Below are calculated values of the maximum atomic spin moment and maximum gap near the Fermi level for 8 point defects in crystals that contain silicon, obtained with PBE+D3(BJ) in GPAW. We took structures that had already been relaxed with PBEsol.

<table>
<tr><th>crystal</th><th>crystal structure</th><th>defect</th><th>max. spin moment of an atom (μB)</th><th>max. gap near the Fermi level (eV)</th></tr>
<tr><td>Li2SiO3</td><td>Cmc2_1</td><td>In-doped, cell of 36 atoms</td><td>0.2</td><td>4.00</td></tr>
<tr><td>SiGe5N8</td><td>Pm</td><td>Ge vacancy (site 5 of 5), cell of 27 atoms</td><td>0.4</td><td>1.74</td></tr>
<tr><td>SiGeO4</td><td>P-42_1m</td><td>12.5% N</td><td>0.3</td><td>2.06</td></tr>
<tr><td>Si3GeO8</td><td>C2</td><td>Si vacancy (site 2 of 2), cell of 23 atoms</td><td>0.6</td><td>2.94</td></tr>
<tr><td>Si3Ge3N8</td><td>Pm</td><td>Ge vacancy (site 1 of 3), cell of 27 atoms</td><td>0.3</td><td>2.64</td></tr>
<tr><td>SiGeN2O</td><td>Cm</td><td>P-doped, cell of 30 atoms</td><td>0.3</td><td>1.84</td></tr>
<tr><td>SiO2</td><td>P4_12_12</td><td>Si vacancy, cell of 23 atoms</td><td>0.6</td><td>3.85</td></tr>
<tr><td>SnSiO4</td><td>Cmmm</td><td>Si vacancy, +0.8% biaxial strain in the (001) plane, cell of 23 atoms</td><td>0.4</td><td>2.20</td></tr>
</table>

No consistent trend links the maximum gap near the Fermi level to the maximum atomic spin moment in these data. The 5 crystals that contain germanium have a mean maximum gap near the Fermi level of 2.24 eV, compared with 3.35 eV for the others. Of all the crystals listed, In-doped Li2SiO3 has the largest maximum gap near the Fermi level (4.00 eV) and the Ge vacancy in SiGe5N8 the smallest (1.74 eV).